## Computed minimum direct gaps of crystals that contain germanium

The minimum direct gaps given here for 8 crystals that contain germanium were obtained by calculation, using LAK as implemented in VASP. The calculations use structures that had first been relaxed with PBEsol. Unlike the other columns, the mean atomic mass was not calculated but taken from the formula of each crystal.

```
crystal	mean atomic mass (u)	minimum direct gap (eV)
Si3Ge2 (C2/m)	46	1.385
HfGeO4 (I-4m2)	53	4.285
Si3GeO8 (P3)	24	5.268
GeO2 (P3_121)	35	4.289
SiGeSn (C2/m)	73	0.803
Zr3GeO8 (P-4m2)	40	1.752
TiGeO4 (P2_1)	31	4.672
Mg2GeSnO6 (Cm)	34	1.233
```

The largest minimum direct gap in the table belongs to Si3GeO8, at 5.268 eV. The smallest belongs to SiGeSn, at 0.803 eV. As a general tendency, the mean atomic mass is lower where the minimum direct gap is larger. Compare HfGeO4 with Mg2GeSnO6. Although HfGeO4 has the larger minimum direct gap (4.285 eV, against 1.233 eV for Mg2GeSnO6), its mean atomic mass of 53 u is higher than the 34 u of Mg2GeSnO6.